Below are the formation energy, maximum atomic spin moment and mean nearest-neighbour distance of 7 crystals that contain nickel. They were calculated with r2SCAN. The program was VASP.

| crystal | structure | formation energy (eV/atom) | max. spin moment of an atom (μB) | mean nearest-neighbour distance (Å) |
|---|---|---|---|---|
| MgNi2O4 | I4_1/a | −1.6508 | 0.859 | 1.889 |
| MnFeNi9Pt | Amm2 | −0.1262 | 3.683 | 2.482 |
| TiNiO3 | R-3 | −2.5140 | 1.644 | 1.906 |
| CoNi2O4 | spinel | −1.1714 | 2.394 | 1.918 |
| V2NiPt5Si8 | Pm | −0.5609 | 1.518 | 2.405 |
| Ba3Ta2NiO9 | P-3m1 | −3.0883 | 1.699 | 2.163 |
| MnAlNi2 | Heusler | −0.5191 | 3.714 | 2.496 |

In most cases, the crystal with the larger mean nearest-neighbour distance also has the higher formation energy. Ba3Ta2NiO9 and MgNi2O4 go against this tendency. The mean nearest-neighbour distance of Ba3Ta2NiO9 is larger, at 2.163 Å against 1.889 Å. Yet its formation energy is lower, at −3.0883 eV/atom against −1.6508 eV/atom. TiNiO3 and CoNi2O4 have nearly the same mean nearest-neighbour distance, 1.906 Å and 1.918 Å. Their formation energy differs clearly, with −2.5140 eV/atom against −1.1714 eV/atom.